# Longitudinal speed of sound, minimum optical phonon frequency and Young's modulus calculated for crystals of space group I4mm

UPET calculations at the PET-OMat-S level were carried out for 14 crystals of space group I4mm, and the resulting longitudinal speed of sound, minimum optical phonon frequency and Young's modulus are tabulated below.

| crystal | longitudinal speed of sound (km/s) | min. optical phonon at Γ (cm⁻¹) | Young's modulus (GPa) |
|---|---|---|---|
| SrPtSn3 | 3.285 | 50 | 47.25 |
| CoCuPt | 4.627 | 132 | 214.58 |
| Al3NiRu | 6.802 | 151 | 226.50 |
| LaAl3Ni | 5.418 | 99 | 111.73 |
| Fe2Ni2Pt | 5.157 | 93 | 224.20 |
| YSc2In2N5 | 6.993 | 89 | 257.47 |
| ZrTi2CN2 | 8.862 | 188 | 392.14 |
| HfTi3NbN5 | 7.685 | 92 | 356.74 |
| ZrTiNbN3 | 7.588 | 132 | 291.70 |
| NiRhRu | 6.085 | 165 | 332.05 |
| GaFeMo | 5.758 | 176 | 233.41 |
| Ti7C3N4 | 9.735 | 120 | 424.29 |
| SmInRh2Bi | 2.980 | 43 | 44.36 |
| SrPtSi3 | 4.995 | 117 | 125.66 |

- Among the crystals listed, Ti7C3N4 has the highest Young's modulus, at 424.29 GPa, and SmInRh2Bi the lowest, at 44.36 GPa.
- The Young's modulus is mostly higher where the longitudinal speed of sound is higher.
- Against this trend, the Young's modulus of LaAl3Ni (111.73 GPa) is lower than that of CoCuPt (214.58 GPa), even though the longitudinal speed of sound of LaAl3Ni (5.418 km/s) is higher than that of CoCuPt (4.627 km/s).

It cannot be concluded from calculations of this kind that all of these crystals can be made. Some exist only on paper.